# Calculated values: formation energy and band gap of crystals of space group R3 that contain oxygen

Calculations with PBEsol, performed in the unnamed code, provide the formation energy and band gap of the 10 crystals of space group R3 that contain oxygen shown below. It remains open, from calculations like these, whether each crystal can be made. Some of them exist only on paper.

| crystal | formation energy (eV/atom) | band gap (eV) |
|---|---|---|
| Fe3TeO6 | -1.085 | 0.000 |
| Mn2FeAuO6 | -1.191 | 0.000 |
| Mn2FeAgO6 | -1.329 | 0.279 |
| ZnCuGe2O6 | -1.408 | 0.000 |
| ZnCdGe2O6 | -1.572 | 1.950 |
| TiVMnFeO6 | -2.140 | 0.000 |
| Ti3Cu2P6TeO24 | -2.202 | 0.642 |
| LiNb2AgO6 | -2.239 | 2.112 |
| Ce2SnPbO6 | -2.408 | 1.272 |
| Lu3YO6 | -3.578 | 4.092 |

A higher formation energy tends to go with a smaller band gap, although the relation is not strict. Compared with TiVMnFeO6, Mn2FeAgO6 has a higher formation energy (-1.329 eV/atom versus -2.140 eV/atom) but a larger band gap (0.279 eV versus 0.000 eV), contrary to the general pattern.